# Current results on band gaps for crystals with the rock-salt structure

In this round I calculated band gaps for 8 crystals with the rock-salt structure using Elk with AM05, and I list the values here. Before these calculations, the structures had been relaxed with r2SCAN. I list the mean atomic mass for reference. It comes from the chemical formula, not from the calculations.

| crystal | band gap (eV) | mean atomic mass (u) |
|---|---|---|
| LaTe | 0.0 | 133.3 |
| CdSe | 0.0 | 95.7 |
| LaN | 0.0 | 76.5 |
| SrO | 3.3 | 51.8 |
| ZrC | 0.0 | 51.6 |
| MgS | 2.8 | 28.2 |
| CaO | 3.6 | 28.0 |
| MgO | 4.8 | 20.2 |

I see a general tendency for a larger band gap to go with a lower mean atomic mass. The trend fails for SrO and ZrC. SrO leads in band gap, 3.3 eV to 0.0 eV, and yet its mean atomic mass of 51.8 u is higher than the 51.6 u of ZrC. Replacing one element by the members below it in its group lowers the band gap at every step: MgO 4.8 eV, CaO 3.6 eV, SrO 3.3 eV.